Below are the defect formation energy, maximum shift of a host atom and outward shift of the neighbours of 12 point defects in crystals that contain carbon. The values come from MACE-MPA-0 calculations done in MACE 0.3.16, not from measurement.

| crystal | crystal structure | defect | defect formation energy (eV) | max. shift of a host atom (Å) | mean outward shift of neighbours (Å) |
|---|---|---|---|---|---|
| HfSi7C8 | Pm | C vacancy (site 7 of 8), cell of 31 atoms | 0.851 | 0.5 | 0.059 |
| TiSiC2 | P3m1 | C vacancy (site 3 of 6), cell of 35 atoms | 2.703 | 0.4 | 0.303 |
| TiSi2C3 | I-4m2 | Ti vacancy, cell of 53 atoms | 4.950 | 0.3 | 0.333 |
| SiC | P6_3mc | Si-on-C antisite (site 2 of 2), cell of 32 atoms | 4.013 | 0.3 | 0.245 |
| Si5SnC6 | P3m1 | Si vacancy (site 3 of 5), cell of 47 atoms | 5.570 | 0.2 | 0.147 |
| ZrC | rock salt | Zr vacancy, cell of 53 atoms | 8.107 | 0.1 | 0.113 |
| Ti4CN3 | Cmmm | N vacancy (site 1 of 2), cell of 31 atoms | 2.975 | 0.1 | 0.093 |
| NbGaC2 | P6_3mc | C vacancy (next to 1 Ga and 3 Nb), cell of 31 atoms | 0.580 | 0.1 | -0.042 |
| Ti5CN4 | R-3m | N vacancy (site 2 of 2), cell of 39 atoms | 2.675 | 0.1 | 0.063 |
| Ta2C | CdI2 type | C vacancy, cell of 26 atoms | 0.697 | 0.0 | 0.034 |
| HfTaC2 | R-3m | Hf-on-Ta antisite, cell of 28 atoms | -0.574 | 0.0 | 0.032 |
| Ti2TaNbC4 | R3m | Nb-on-Ti antisite (site 2 of 2), cell of 32 atoms | 0.658 | 0.0 | 0.025 |

The Ti vacancy in TiSi2C3 has the largest outward shift of the neighbours in the table, 0.333 Å, and the C vacancy in NbGaC2 the smallest, -0.042 Å. As a rule, the defect formation energy tends to be higher where the outward shift of the neighbours is larger. An example that does not fit is the C vacancy in TiSiC2, whose outward shift of the neighbours (0.303 Å) is larger than that of the Zr vacancy in ZrC (0.113 Å), although its defect formation energy (2.703 eV) is lower than that of the Zr vacancy in ZrC (8.107 eV).